We calculate work function and maximum atomic spin moment for 11 films that contain manganese with PBEsol, running Quantum ESPRESSO 7.5, and list the results below. We take structures that were relaxed beforehand with PBE, not with the method of these calculations.

```
crystal            crystal structure                     film  work function (eV)  max. spin moment of an atom (μB)
LiMnNi(110)                        –   8 Å, Li at the surface                3.55                             3.498
MnPtSb(110)                        –  11 Å, Mn at the surface                4.63                             3.910
MnP(001)                           –    9 Å, P at the surface                5.01                             2.243
MnNi(110)                     P4/mmm                   12.5 Å                4.67                             3.603
Mn2FeCo(110)                   F-43m                    4.0 Å                4.52                             3.623
Mn3Pt5Re2Sb5(110)                  –  11 Å, Re at the surface                4.83                             3.997
MnFeNi(110)                        –   8 Å, Fe at the surface                4.54                             3.671
Mn3P2Te(001)                       –   9 Å, Te at the surface                4.35                             2.385
MnNi2(110)                         –   8 Å, Ni at the surface                4.54                             3.732
MnGa(110)                     P4/mmm                   13.4 Å                4.66                             3.247
MnO(001)                   rock salt                   13.3 Å                3.22                             4.085
```

Comparing the work function with the maximum atomic spin moment across the table reveals no clear pattern. The work function spans from 3.22 eV for MnO(001) to 5.01 eV for MnP(001).